## Films that contain arsenic, minimum direct gap, electron affinity and ionisation energy

For 15 films that contain arsenic I calculated the minimum direct gap, electron affinity and ionisation energy with PBE+D3(BJ), using SIESTA. The results are in the table below. All structures come from an earlier relaxation with PBEsol.

```
crystal              crystal structure                     film  minimum direct gap (eV)  electron affinity (eV)  ionisation energy (eV)
In2AsP(110)                      I-42d                    8.5 Å                     1.24                     3.8                     5.0
AlGa2As3(010)                       Cm                   18.1 Å                     1.13                     4.0                     4.9
In5Sb3As2(110)                       –  12 Å, As at the surface                     0.55                     4.0                     4.5
In6SbAs2P3(10-10)                 P31m                   19.2 Å                     0.67                     4.0                     4.7
Al2GaIn2As5(11-20)                 R3m                    4.1 Å                     1.90                     3.5                     5.3
Al2GaAs3(100)                    I-4m2                    6.0 Å                     0.61                     4.9                     5.1
Ga2AsP(11-20)                     P3m1                    3.9 Å                     1.93                     3.6                     5.6
GaIn4AsP4(010)                      Cm                    6.2 Å                     0.77                     4.5                     5.1
Cd2AsBr(11-20)                    P3m1                    6.7 Å                     1.27                     3.9                     5.2
Al2Ga3Sb2As3(11-20)                R3m                    8.3 Å                     1.29                     3.9                     4.8
GaAlAs2(11-20)                    P3m1                   12.0 Å                     1.50                     3.9                     5.1
Al5Sb4As(11-20)                    R3m                    4.3 Å                     1.69                     3.5                     5.0
Al4AsP3(010)                        Cm                    3.9 Å                     2.26                     3.6                     5.7
Al4Ga2Sb3As3(11-20)                  –   9 Å, As at the surface                     0.94                     4.0                     4.8
Al5As2P3(100)                     Imm2                    3.9 Å                     2.21                     3.6                     5.7
```

On the whole, ionisation energy rises with minimum direct gap in this table, with some exceptions. One case against the trend: for Al2Ga3Sb2As3(11-20) the minimum direct gap is 1.29 eV and the ionisation energy is 4.8 eV, for Al2GaAs3(100) the minimum direct gap is 0.61 eV and the ionisation energy is 5.1 eV. The larger minimum direct gap here comes with the lower ionisation energy.

A further case is Al5Sb4As(11-20) compared with Cd2AsBr(11-20). Its minimum direct gap is larger (1.69 eV versus 1.27 eV), and still the ionisation energy comes out lower for Al5Sb4As(11-20), at 5.0 eV against 5.2 eV for Cd2AsBr(11-20). For the crystals that contain antimony, 5 in all, the ionisation energy averages 4.8 eV. For the remaining ones it averages 5.3 eV.